Elastic constant C12 and longitudinal speed of sound of crystals of space group Fm-3m

For 15 crystals of space group Fm-3m, the elastic constant C12 and longitudinal speed of sound were calculated at the PET-MAD-S 1.6 level using UPET 0.3.1. The results are collected in the following table.

| crystal | C12 (GPa) | longitudinal speed of sound (km/s) |
|---|---|---|
| Pt7Sn | 213.4 | 3.9 |
| InPt7 | 181.8 | 3.7 |
| Sr2VAlO6 | 117.9 | 8.2 |
| InCu7 | 105.7 | 4.6 |
| Ba2YTaO6 | 65.2 | 6.0 |
| Ba2ZnWS6 | 57.7 | 4.7 |
| Ba2MgWS6 | 41.3 | 4.8 |
| Cs2CdHgCl6 | 26.2 | 3.3 |
| Cs2CdPbF6 | 25.9 | 3.7 |
| Li3In | 22.8 | 3.5 |
| Cs2CdPbH6 | 22.1 | 3.1 |
| Cs2SeBrF6 | 11.1 | 2.4 |
| Cs2SnPbCl6 | 10.5 | 3.1 |
| K2SnI6 | 10.2 | 2.1 |
| K6CdCl8 | 7.5 | 3.8 |

The elastic constant C12 ranges from 7.5 GPa for K6CdCl8 to 213.4 GPa for Pt7Sn. The elastic constant C12 and the longitudinal speed of sound tend to rise together: where the elastic constant C12 is higher, the longitudinal speed of sound is usually higher too.

Compare InPt7 and Ba2MgWS6: the elastic constant C12 is 181.8 GPa for InPt7 and 41.3 GPa for Ba2MgWS6, so InPt7 has the higher elastic constant C12. Its longitudinal speed of sound, however, is lower: 3.7 km/s against 4.8 km/s. Another counterexample follows from the values for Pt7Sn and Ba2YTaO6. The elastic constant C12 is 213.4 GPa for Pt7Sn and 65.2 GPa for Ba2YTaO6, and the longitudinal speed of sound is 3.9 km/s for Pt7Sn and 6.0 km/s for Ba2YTaO6, so Pt7Sn has the higher elastic constant C12 but its longitudinal speed of sound is lower. Split the table into the 5 crystals that contain caesium and the rest. The mean elastic constant C12 is 19.2 GPa for the first group and 82.4 GPa for the second. Calculations of this type do not establish that all of these crystals can be made, and some have never been more than a model.